# Computed minimum optical phonon frequency and minimum direct gap for crystals that contain oxygen

The table lists the minimum optical phonon frequency and minimum direct gap of 17 crystals that contain oxygen, calculated with LDA in the unnamed plane-wave code.

```
crystal	structure	min. optical phonon at Γ (cm⁻¹)	minimum direct gap (eV)
HfO2	rutile	93.77	3.877
TiO2	rutile	95.85	1.858
LaCuO2	R-3m	117.56	2.354
MoTeO6	P4/mbm	-319.02	0.403
ZrHfO4	P4/mmm	-204.71	3.331
SrTiSnPbO6	Pmm2	-70.09	2.827
LaAlO3	cubic perovskite	164.65	3.569
BaZrAl2O6	R32	-238.97	3.122
ScTaO4	Pc	135.24	3.095
SiCO4	P-6m2	-283.91	5.410
SrCaTiSnO6	Pmm2	-91.87	3.531
BaTiO3	Amm2	-71.35	2.205
LiScO2	P6_3/mmc	-141.89	3.871
Ca2TaBiO6	I4/m	-209.06	2.342
Ba2Cl2O	Ibam	73.21	3.074
Ba2TaBiO6	I4/m	-36.69	2.574
BaHfAl2O6	R32	-246.17	3.269
```

The table shows no clear relation between the minimum optical phonon frequency and the minimum direct gap. Of all entries, LaAlO3 has the highest minimum optical phonon frequency (164.65 cm⁻¹) and MoTeO6 the lowest minimum optical phonon frequency (−319.02 cm⁻¹).

Phonon frequencies below zero in this table stand for imaginary frequencies. Their presence means that the structure is not stable as given.